For 15 crystals that contain titanium, net spin moments per atom were computed. The method was PBEsol, and the program was FLEUR. The table shows the results. The structures used here come from a relaxation with r2SCAN. That step came first. Unlike the other values, the mean atomic mass is fixed by the formula.

| crystal | net moment per atom (μB) | mean atomic mass (u) |
|---|---|---|
| TiAl5 (R32) | 0.000 | 30.5 |
| Ti3WO8 (C2/m) | 0.031 | 38.0 |
| TiAl10W (P312) | 0.044 | 41.8 |
| TiCoGe (P-62m) | 0.045 | 59.8 |
| TiAlCu2 (P4/mmm) | 0.170 | 50.5 |
| TiCu3 (Cu3Au type) | 0.228 | 59.6 |
| TiAlAg2 (P4/mmm) | 0.230 | 72.6 |
| TiV3O8 (P2/m) | 0.250 | 27.4 |
| TiCu2 (Cmcm) | 0.278 | 58.3 |
| TiTaCoRu (P4mm) | 0.366 | 97.2 |
| TiNiO3 (R-3) | 0.400 | 30.9 |
| TiCo4W (R-3m) | 0.404 | 77.9 |
| Ti2FeNiO6 (R3) | 0.600 | 30.6 |
| TiFeO3 (R-3) | 0.800 | 30.3 |
| TiFeO3 (R3c) | 0.800 | 30.3 |

No clear link between the net spin moment per atom and the mean atomic mass appears here. Compare TiNiO3 and TiCo4W. The net spin moment per atom is 0.400 μB and 0.404 μB, nearly equal. The mean atomic mass is 30.9 u and 77.9 u, clearly different. 3 crystals contain iron. Their mean net spin moment per atom is 0.733 μB. For the others it is 0.204 μB.